The table below collects the Debye temperature and elastic constant C44 of 8 crystals that contain zinc, all of them calculated with PBE in the unnamed code.

```
crystal           elastic Debye temperature (K)  C44 (GPa)
ZnCdTe2 (R3m)                               182         15
ZnCd5SeS5 (P3m1)                            222         16
ZnO (P6_3mc)                                398         36
MgZn2O3 (P3m1)                              444         37
MgZnS2 (P4/mmm)                             461         52
ZnO (rock salt)                             467         83
Zn2NiO3 (P-3m1)                             478         59
MgZnGe2O6 (R3)                              564         47
```

Of the crystals listed, ZnO (rock salt) has the highest elastic constant C44, 83 GPa, and ZnCdTe2 the lowest, at 15 GPa. Comparing the elastic constant C44 with the Debye temperature, one finds that the two mostly rise together, a higher elastic constant C44 going with a higher Debye temperature in most of the table. The tendency does not hold everywhere. Compared with MgZnGe2O6, ZnO (rock salt) has the higher elastic constant C44 (83 GPa against 47 GPa) but a Debye temperature that is lower, 467 K against 564 K.